Comparing density of states near the Fermi level and formation energy in crystals of space group P-62m

The table below collects the density of states near the Fermi level and formation energy for 8 crystals of space group P-62m, computed with PBE in VASP. Keep in mind that the mean atomic mass is not an output of the calculations, because the formula fixes it.

```
crystal	DOS within 0.2 eV of the Fermi level (states/eV per atom)	mean atomic mass (u)	formation energy (eV/atom)
HfGaRh	0.61	117	-0.81
Pd2Si	0.21	80	-0.69
TiReGe	0.24	102	-0.45
NiReP	0.54	92	-0.28
MoN	0.88	55	-0.23
TaC	0.64	96	-0.15
PtWGe	0.68	151	0.12
PdWGe	0.70	121	0.12
```

Averaging the formation energy over the 3 crystals that contain germanium gives -0.07 eV/atom. Over the others it gives -0.43 eV/atom. Most of the time, the crystal with the higher formation energy is also the one with the higher density of states near the Fermi level. One exception is TiReGe against HfGaRh: TiReGe has the higher formation energy (-0.45 eV/atom against -0.81 eV/atom), yet its density of states near the Fermi level is lower, 0.24 states/eV per atom against 0.61 states/eV per atom.